Listed here are 11 crystals of space group I4mm with their longitudinal speed of sound, elastic constant C44 and shear modulus. I obtained every value from PET-OMat-S calculations run in UPET 0.3.1.

```
crystal	longitudinal speed of sound (km/s)	C44 (GPa)	shear modulus (GPa)
VW2Si5Ge	6.690	164.68	144
TiTaNbC3	7.589	148.54	178
Ti2NbC2N	9.034	142.68	166
Ti2NbCN2	8.822	137.61	161
Hf2NbCN2	6.275	118.93	148
ZrHfTiN3	7.003	109.04	138
HfTiNbN3	6.759	71.16	119
Ta2NbSiC2	5.575	52.18	84
Cu2AuPdSn2	3.492	24.27	24
InSnBi	2.462	13.10	6
CdRhGe3	3.611	12.74	15
```

On the whole, the shear modulus rises with the longitudinal speed of sound, though not for every pair. ZrHfTiN3 goes against this. Its longitudinal speed of sound is higher than that of Hf2NbCN2 (7.003 km/s against 6.275 km/s), yet its shear modulus is lower (138 GPa against 148 GPa). Among the 5 entries that contain titanium, the longitudinal speed of sound averages 7.841 km/s. The remaining crystals average 4.684 km/s. The longitudinal speed of sound ranges from 2.462 km/s for InSnBi to 9.034 km/s for Ti2NbC2N.